The degree of spin polarisation near the Fermi level, Fermi velocity, maximum atomic spin moment and density of states near the Fermi level of crystals of three elements

We calculated the degree of spin polarisation near the Fermi level, Fermi velocity, maximum atomic spin moment and density of states near the Fermi level of 14 crystals of three elements with LDA, using Quantum ESPRESSO, and collect the results here. The structures used here come from an earlier relaxation with PBEsol.

| crystal | structure | degree of spin polarisation (%) | mean Fermi velocity (×10⁵ m/s) | max. spin moment of an atom (μB) | DOS within 0.2 eV of the Fermi level (states/eV per atom) |
|---|---|---|---|---|---|
| MnAlAu2 | Heusler | 22.7 | 7.802 | 3.617 | 0.4 |
| MnAlPt2 | Heusler | 20.7 | 5.959 | 3.600 | 0.5 |
| LaMnAu2 | P4/mmm | 25.8 | 4.299 | 3.832 | 0.7 |
| MnCu2Sb | Heusler | 47.1 | 4.207 | 3.477 | 0.5 |
| FeNiPd | Imm2 | 56.5 | 3.643 | 2.821 | 0.8 |
| Fe2CoPd | P4/mmm | 61.8 | 3.552 | 2.697 | 1.0 |
| Mn2NiPt | P4/mmm | 9.6 | 3.334 | 3.280 | 0.9 |
| CoNi2Pt | R-3m | 71.1 | 3.084 | 1.816 | 1.2 |
| CoNiRu | I4mm | 6.2 | 2.988 | 0.748 | 1.4 |
| NbMnAs2 | P-3m1 | 17.8 | 2.907 | 2.055 | 0.6 |
| CoNi2Cu | P-6m2 | 69.8 | 2.865 | 1.723 | 1.2 |
| TiVSi | half-Heusler | 37.3 | 2.809 | 1.904 | 1.2 |
| Co2NiRu | P4/mmm | 3.7 | 2.714 | 1.206 | 1.5 |
| VPtSi | half-Heusler | 84.6 | 1.741 | 0.879 | 0.9 |

The density of states near the Fermi level is highest for Co2NiRu, with 1.5 states/eV per atom, and lowest for MnAlAu2, with 0.4 states/eV per atom. The maximum atomic spin moment and the density of states near the Fermi level tend to move in opposite directions, so a larger maximum atomic spin moment usually comes with a lower density of states near the Fermi level.

One exception is TiVSi, with a maximum atomic spin moment of 1.904 μB and a density of states near the Fermi level of 1.2 states/eV per atom, compared with VPtSi, with a maximum atomic spin moment of 0.879 μB and a density of states near the Fermi level of 0.9 states/eV per atom. Its maximum atomic spin moment is larger, but its density of states near the Fermi level is higher. Mn2NiPt and NbMnAs2 also go against the tendency. The maximum atomic spin moment of Mn2NiPt is larger (3.280 μB against 2.055 μB), but its density of states near the Fermi level (0.9 states/eV per atom) is higher than that of NbMnAs2 (0.6 states/eV per atom). Taking only the 6 crystals that contain manganese, the mean density of states near the Fermi level is 0.6 states/eV per atom. The remaining crystals average 1.1 states/eV per atom.